**Calculated band gaps for crystals of space group Fd-3m**

The table lists the band gaps of 8 crystals of space group Fd-3m, calculated with PBEsol in FLEUR MaX-R8.1. The crystal structures had been relaxed with LDA before these calculations. Unlike the other columns, the mean atomic mass was derived from the formula rather than calculated.

```
crystal  mean atomic mass (u)  band gap (eV)
Hf3N4                      84           0.72
TaNbC2                     74           0.00
Cu                         64           0.00
Co                         59           0.00
Ni                         59           0.00
GeO2                       35           3.09
MgZnO2                     30           2.92
TiO2                       27           3.38
```

The data showed a general tendency for the band gap to be smaller where the mean atomic mass was higher. The comparison of Hf3N4 with Co ran counter to this: a mean atomic mass of 84 u against 59 u came with a band gap of 0.72 eV against 0.00 eV, so the band gap of Hf3N4 was larger. Grouping the crystals showed a mean band gap of 3.13 eV for the 3 that contain oxygen, against 0.14 eV for all others.